### The band gap and lattice parameter a of crystals of space group R-3c from calculation

Gathered in the table are 11 crystals of space group R-3c, together with their band gap and lattice parameter a as calculated with SIESTA 5.4.2 using RPBE.

```
crystal  band gap (eV)  a (Å)
Y2O3             4.599   5.85
In2O3            0.692   5.67
LaAlO3           3.909   5.44
Sc2O3            4.109   5.41
YAlO3            5.009   5.34
AlF3             7.304   5.15
Ti2O3            0.000   5.14
AlGaO3           2.668   5.04
RhF3             0.731   5.04
Al2O3            5.711   4.83
Al5Ir            0.000   4.71
```

The lattice parameter a spans the range from 4.71 Å for Al5Ir to 5.85 Å for Y2O3. No consistent connection between the lattice parameter a and the band gap emerges from these data. AlF3 and Ti2O3 have nearly the same lattice parameter a, 5.15 Å and 5.14 Å, but clearly different band gaps, 7.304 eV and 0.000 eV. As is usual for RPBE, the calculated band gaps are likely to be smaller than measured values.